## Mean nearest-neighbour distance, formation energy and density of crystals of two elements

Listed here are 12 crystals of two elements together with their mean nearest-neighbour distance, formation energy and density. The values come from r2SCAN calculations run in GPAW. The mean atomic mass comes from the formula of each crystal rather than from the calculations.

| crystal | mean atomic mass (u) | mean nearest-neighbour distance (Å) | formation energy (eV/atom) | density (g/cm³) |
|---|---|---|---|---|
| Pt2Si (P6_3/mmc) | 139 | 2.4983 | -0.42 | 15.36 |
| Al3Pt2 (P-3m1) | 94 | 2.5154 | -1.06 | 9.75 |
| Nb2Mo3 (C2/m) | 95 | 2.7173 | -0.08 | 9.54 |
| CdCu5 (P6/mmm) | 72 | 2.5004 | 0.08 | 8.60 |
| WSi2 (fluorite) | 80 | 2.5395 | 0.60 | 7.90 |
| Nb3Si (Pm-3n) | 77 | 2.6237 | -0.41 | 7.70 |
| YZn (CsCl type) | 77 | 3.0837 | -0.41 | 5.67 |
| Ge3C5 (Cm) | 35 | 1.7777 | 0.69 | 5.57 |
| GaAs (wurtzite) | 72 | 2.4563 | -0.45 | 5.25 |
| Si5Sn7 (Pm) | 81 | 2.5437 | 0.15 | 4.80 |
| CdS (wurtzite) | 72 | 2.5415 | -0.82 | 4.74 |
| YP6 (Pm-3m) | 39 | 2.3338 | 0.96 | 2.54 |

As a rule, the mean atomic mass is higher where the density is higher, though the trend is not strict. The trend does not hold for CdCu5 and Si5Sn7. Although CdCu5 has a higher density (8.60 g/cm³ versus 4.80 g/cm³), its mean atomic mass is lower, at 72 u compared with 81 u. The lower density of Si5Sn7 comes from the room its atoms occupy: 28.022 Å³ per atom, against 13.839 Å³ for CdCu5. This outweighs their greater mass, because density is mean atomic mass over volume per atom. Of all entries, YP6 shows the lowest density, 2.54 g/cm³, while Pt2Si shows the highest, 15.36 g/cm³.